## A table of lattice parameter a, band gap and effective hole mass for crystals of space group R-3m that contain sulfur

The lattice parameter a, band gap and effective hole mass of 7 crystals of space group R-3m that contain sulfur fill the table below. None of these numbers is measured. CP2K 2026.2 computes them all with PBEsol.

```
crystal  a (Å)  band gap (eV)  hole mass (mₑ)
CaGeS2   3.912          1.505             0.4
CsLuS2   3.962          2.046             0.5
YTlS2    3.971          1.346             0.3
KYS2     4.003          2.170             0.5
RbYS2    4.033          2.164             0.5
CaSnS2   4.056          1.139             0.3
CaPbS2   4.097          1.554             0.3
```

- No crystal here has a band gap above that of KYS2, 2.170 eV, and none falls below that of CaSnS2, 1.139 eV.
- Crystals with a larger band gap mostly have a larger effective hole mass as well.
- Compare CaPbS2 with CaGeS2. The band gap is larger for CaPbS2, 1.554 eV against 1.505 eV, and still the effective hole mass of CaPbS2 is smaller: 0.3 mₑ against 0.4 mₑ.
- Here the band gap follows no simple path down the group: CaGeS2 1.505 eV, CaSnS2 1.139 eV, CaPbS2 1.554 eV.
- The 3 crystals that contain calcium have a mean band gap of 1.399 eV, while the others average 1.931 eV.